Band gap and formation energy across crystals that contain magnesium

We look at 15 crystals that contain magnesium. Their band gap and formation energy were calculated with PBEsol. The code was SIESTA. The mean atomic mass is not a calculated result. It follows from the formula.

| crystal | structure | mean atomic mass (u) | band gap (eV) | formation energy (eV/atom) |
|---|---|---|---|---|
| Y2MgGeO6 | P4/mmm | 37 | 2.656 | −2.687 |
| MgSnO3 | Cm | 38 | 1.471 | −2.147 |
| Mg2GaIn3O8 | R-3m | 42 | 1.817 | −2.096 |
| Mg3Zn4O7 | Imm2 | 32 | 1.698 | −2.003 |
| MgSc4ZnS8 | F-43m | 38 | 0.865 | −1.883 |
| MgSe | zinc blende | 52 | 2.584 | −1.238 |
| MgCu3O4 | Pm-3m | 35 | 0.000 | −1.126 |
| Mg3Te2Se | C2/m | 68 | 0.459 | −0.986 |
| Mg3Zn3N4 | P2/m | 33 | 0.971 | −0.539 |
| MgHg3Te3Se | P4/mmm | 136 | 0.000 | −0.343 |
| MgGa6Co6 | P6/mmm | 61 | 0.000 | −0.215 |
| Mg4TlSb | R-3m | 71 | 0.000 | −0.137 |
| Mg4ZnSb | R-3m | 47 | 0.000 | −0.102 |
| Mg2Cu | P6_222 | 37 | 0.000 | −0.084 |
| MgInSb | half-Heusler | 87 | 0.000 | 0.076 |

Compare formation energy and band gap. In most cases, the crystal with the higher formation energy has the smaller band gap. MgSe and MgSnO3 are one exception. The formation energy of MgSe is higher (−1.238 eV/atom against −2.147 eV/atom). But its band gap is larger (2.584 eV against 1.471 eV). The formation energy ranges from −2.687 eV/atom for Y2MgGeO6 to 0.076 eV/atom for MgInSb. 5 crystals here contain oxygen. Their mean formation energy is −2.012 eV/atom. For the others, it is −0.545 eV/atom.

Band gaps calculated with PBEsol are usually smaller than measured ones.